Calculated Poisson's ratio and transverse speed of sound of crystals of space group Pmm2

This table collects the Poisson's ratio and transverse speed of sound of 14 crystals of space group Pmm2. The values come from PET-OMAD-S calculations carried out in UPET.

| crystal | Poisson's ratio | transverse speed of sound (km/s) |
|---|---|---|
| Ti3NbSi2Ge2 | 0.2806 | 3.515 |
| Al4As3P | 0.2765 | 3.310 |
| Ti2WMoCN | 0.3115 | 3.145 |
| Si3Ge3SnC | 0.2826 | 3.017 |
| InB3Sb4 | 0.2535 | 2.750 |
| PtRuW2 | 0.3057 | 2.698 |
| GaInAsP | 0.2854 | 2.528 |
| GaCu6Ge | 0.3400 | 2.273 |
| GaCu6Sn | 0.3350 | 2.237 |
| GePb6C5 | 0.2719 | 2.113 |
| MgZn5Te6 | 0.3060 | 1.948 |
| GaCu6Pb | 0.3509 | 1.853 |
| PdPtS2 | 0.4122 | 1.616 |
| CdHgTeS | 0.3786 | 1.382 |

The Poisson's ratio and the transverse speed of sound broadly move in opposite directions across the table. The trend does not hold for Ti2WMoCN against GePb6C5. Although Ti2WMoCN has a higher Poisson's ratio, 0.3115 compared with 0.2719, its transverse speed of sound of 3.145 km/s is higher than the 2.113 km/s of GePb6C5. At the two ends of the range in Poisson's ratio stand PdPtS2, with 0.4122, and InB3Sb4, with 0.2535.